**Calculated maximum zone-centre phonon frequency without LO shift, elastic constant C44, Poisson's ratio and elastic constant C12 of crystals that contain zinc**

The following table gives the maximum zone-centre phonon frequency without LO shift, elastic constant C44, Poisson's ratio and elastic constant C12 of 7 crystals that contain zinc. Every value in it was calculated with r2SCAN+rVV10 in the unnamed code.

```
crystal,"max. phonon at Γ, no LO shift (cm⁻¹)",C44 (GPa),Poisson's ratio,C12 (GPa)
MgZnGe2O6 (R3),716,65,0.2979,160
MgHf2ZnO6 (R3),677,57,0.3239,158
MgZnSn2O6 (R3),642,57,0.3153,147
ZnGe2SnO5 (P3m1),620,5,0.3624,126
HfZnGe2O5 (P3m1),603,4,0.3533,116
ZnCoSe2 (P-4m2),250,15,0.2387,12
Zn2TeSe (P3m1),214,22,0.3037,43
```

The elastic constant C44 ranges from 4 GPa for HfZnGe2O5 up to 65 GPa for MgZnGe2O6. If I compare two crystals from the table, the one with the higher elastic constant C12 more often than not has the higher elastic constant C44.

Not every pair fits. For ZnGe2SnO5 and Zn2TeSe the elastic constant C12 is 126 GPa and 43 GPa, the elastic constant C44 5 GPa and 22 GPa, so ZnGe2SnO5 has the lower elastic constant C44 in spite of its higher elastic constant C12. The 3 crystals that contain magnesium have a mean elastic constant C44 of 60 GPa, the others one of 12 GPa. Keep in mind that some of these crystals exist only on paper, and calculations like these do not show which of them can be made.